## Computed minimum direct gaps for crystals of the ReO3 type

We computed the minimum direct gaps of 6 crystals of the ReO3 type at the PBEsol level in Elk 10.4.9, and the table gathers the values. We used structures that had previously been relaxed with HSE06. The mean atomic mass is not produced by the calculations but is fixed by the formula.

| crystal | minimum direct gap (eV) | mean atomic mass (u) |
|---|---|---|
| Ag3P | 1.34 | 89 |
| Cu3As | 0.87 | 66 |
| Cu3N | 0.68 | 51 |
| WO3 | 1.63 | 58 |
| Cu3P | 0.60 | 55 |
| Na3P | 0.51 | 25 |

Crystals with a larger minimum direct gap tend to have a higher mean atomic mass as well, though not necessarily without exceptions. The trend does not hold for Cu3N and Cu3P. Although the minimum direct gap of Cu3N is larger (0.68 eV versus 0.60 eV), its mean atomic mass (51 u) is lower than that of Cu3P (55 u). The 3 crystals that contain copper have a mean minimum direct gap of 0.72 eV, compared with 1.16 eV for the rest.